**Electron affinity, ionisation energy and band gap of films with (100) faces from calculation**

Calculations with HSE06@PBE in GPAW provided the electron affinity, ionisation energy and band gap of the 12 films with (100) faces listed here. The crystal structures were relaxed beforehand with PBE.

```
crystal            crystal structure                     film  electron affinity (eV)  ionisation energy (eV)  band gap (eV)
HfO2(100)                   P4_2/nmc                   16.2 Å                    1.39                    6.86           5.47
ZrHfO4(100)                    I-4m2                    6.0 Å                    2.12                    7.69           5.57
ZrO2(100)                   I4_1/amd                    6.0 Å                    2.20                    7.74           5.53
MgSiN2(100)                   Pna2_1                    5.3 Å                    2.22                    5.71           3.49
SiO2(100)                   P4_12_12                    5.1 Å                    2.36                    9.89           7.53
MgF2(100)                     rutile                    7.0 Å                    2.75                   11.32           8.57
Al3GaO6(100)                       –  12 Å, Ga at the surface                    3.19                    8.48           5.29
HfGeO4(100)                    I-4m2                    5.8 Å                    3.69                    7.74           4.04
In6BiSb2AsP2(100)                  –   9 Å, Bi at the surface                    3.81                    4.52           0.71
AlGa2Sb2As(100)                 Imm2                    4.3 Å                    3.89                    5.26           1.37
SiSnSeO3(100)                      –   9 Å, Se at the surface                    4.61                    5.51           0.90
GaPO4(100)                       I-4                    7.5 Å                    4.97                    9.82           4.85
```

As a tendency, the band gap is larger for the crystals with a higher ionisation energy. GaPO4(100) does not follow this tendency: its ionisation energy is higher than that of ZrHfO4(100) (9.82 eV compared with 7.69 eV), yet its band gap is smaller (4.85 eV compared with 5.57 eV). HfO2(100) and HfGeO4(100) form another exception. Although HfGeO4(100) has the higher ionisation energy of the two, at 7.74 eV compared with 6.86 eV, its band gap of 4.04 eV is smaller than the 5.47 eV of HfO2(100). Of the crystals listed, MgF2(100) has the largest band gap (8.57 eV) and In6BiSb2AsP2(100) the smallest (0.71 eV).